### Table of formation energy and volume per atom for crystals of space group R3m

The following table reports calculated formation energy and volume per atom for 6 crystals of space group R3m. The calculations were made with LDA, and CP2K was used throughout. The mean atomic mass is not a result of the calculations. It follows directly from the chemical formula.

```
crystal      formation energy (eV/atom)  mean atomic mass (u)  volume per atom (Å³)
Ga3In2N5                        -0.4867                 50.88                 12.81
AlGaSbP                         -0.2401                 62.36                 23.89
Al2Sb5As5P2                      0.0834                 78.52                 28.07
MgHgSe2                         -0.6724                 95.71                 27.02
InSb3Te6                        -0.1610                124.57                 30.83
ZrPbTe3                         -0.6452                136.24                 30.42
```

Taken as a whole, the table shows a larger volume per atom for crystals whose mean atomic mass is higher. The tendency does not hold for MgHgSe2 and Al2Sb5As5P2. With a mean atomic mass of 95.71 u, MgHgSe2 lies above Al2Sb5As5P2 at 78.52 u, yet the volume per atom of MgHgSe2 is smaller, with 27.02 Å³ against 28.07 Å³. The values of volume per atom lie between 12.81 Å³, found for Ga3In2N5, and 30.83 Å³, found for InSb3Te6.